Table of density of states near the Fermi level and defect formation energy for hafnium vacancies

The following 11 hafnium vacancies were calculated with PBE in CP2K, and the table gives their density of states near the Fermi level and defect formation energy.

```
crystal     crystal structure                                                               defect  DOS within 0.4 eV of the Fermi level (states/eV per atom)  defect formation energy (eV)
Zr2Hf3C2N3                 Cm                           Hf vacancy (site 1 of 3), cell of 29 atoms                                                        0.2                          5.31
ZrHf3CN3                  R3m                           Hf vacancy (site 2 of 3), cell of 31 atoms                                                        0.2                          2.43
HfTiCrN3                 Imm2                                         Hf vacancy, cell of 29 atoms                                                        0.3                          3.06
ZrHfC2                   R-3m                                         Hf vacancy, cell of 27 atoms                                                        0.3                          9.50
HfTi2NbN4                P3m1                                         Hf vacancy, cell of 31 atoms                                                        0.3                          2.49
ZrHf3Nb2N6               P3m1                           Hf vacancy (site 1 of 3), cell of 35 atoms                                                        0.3                          2.44
Hf2TiN3                  C2/m                           Hf vacancy (site 1 of 2), cell of 35 atoms                                                        0.3                          2.26
Hf2InC               P6_3/mmc                                         Hf vacancy, cell of 31 atoms                                                        0.4                          5.15
BaHfAl4                   R3m  Hf vacancy, +1% biaxial strain in the (111) plane, cell of 23 atoms                                                        0.6                         -0.27
Zr2HfTiN2                Amm2                                         Hf vacancy, cell of 23 atoms                                                        0.6                          3.37
Hf6NiSb2                P-62m                          Hf vacancy (14-fold site), cell of 26 atoms                                                        0.7                          2.84
```

Of the crystals listed, the Hf vacancy in ZrHfC2 has the highest defect formation energy, at 9.50 eV, and the Hf vacancy in BaHfAl4 the lowest, at -0.27 eV. No clear relation between the density of states near the Fermi level and the defect formation energy is apparent in this table. The 4 crystals that contain carbon have a mean defect formation energy of 5.60 eV. For the others the mean is 2.31 eV. All defects are treated as neutral, with energies for atoms exchanged with the pure elements.